The outward shift of the neighbours, maximum shift of a host atom and maximum gap near the Fermi level given here for 8 point defects in crystals that contain molybdenum are results of rev-vdW-DF2 calculations run in VASP.

| crystal | crystal structure | defect | mean outward shift of neighbours (Å) | max. shift of a host atom (Å) | max. gap near the Fermi level (eV) |
|---|---|---|---|---|---|
| WMo3Se7S | P3m1 | S-on-Se antisite (site 2 of 7), cell of 36 atoms | −0.04 | 0.037 | 0.612 |
| Mo2Se3S | P3m1 | S-on-Se antisite (site 1 of 3), cell of 24 atoms | −0.02 | 0.023 | 0.776 |
| Mo2TeSe2S | P3m1 | Te-on-Se antisite (site 2 of 2), cell of 24 atoms | 0.04 | 0.045 | 0.432 |
| W2Mo2Te5Se3 | P3m1 | W-on-Mo antisite (site 1 of 2), cell of 36 atoms | 0.00 | 0.005 | 0.584 |
| MoSeS | P-6m2 | Se vacancy, cell of 23 atoms | −0.05 | 0.064 | 0.349 |
| WMoTe2SeS | Cm | Mo-on-W antisite (site 2 of 2), cell of 24 atoms | 0.00 | 0.009 | 0.666 |
| MoTeSe | P-6m2 | Te-on-Mo antisite (next to 6 Se), cell of 24 atoms | 0.15 | 0.189 | 0.304 |
| WMoSe4 | C2/m | Mo-on-W antisite, cell of 24 atoms | 0.00 | 0.006 | 0.854 |

The maximum shift of a host atom tends to fall as the maximum gap near the Fermi level rises across the table. The S-on-Se antisite in Mo2Se3S has a larger maximum gap near the Fermi level than the W-on-Mo antisite in W2Mo2Te5Se3, 0.776 eV against 0.584 eV. Its maximum shift of a host atom is nevertheless larger, 0.023 Å against 0.005 Å. The largest maximum gap near the Fermi level in the table belongs to the Mo-on-W antisite in WMoSe4, at 0.854 eV, and the smallest to the Te-on-Mo antisite in MoTeSe, at 0.304 eV. For the 4 crystals that contain tungsten, the mean maximum gap near the Fermi level is 0.679 eV, against 0.465 eV for the rest.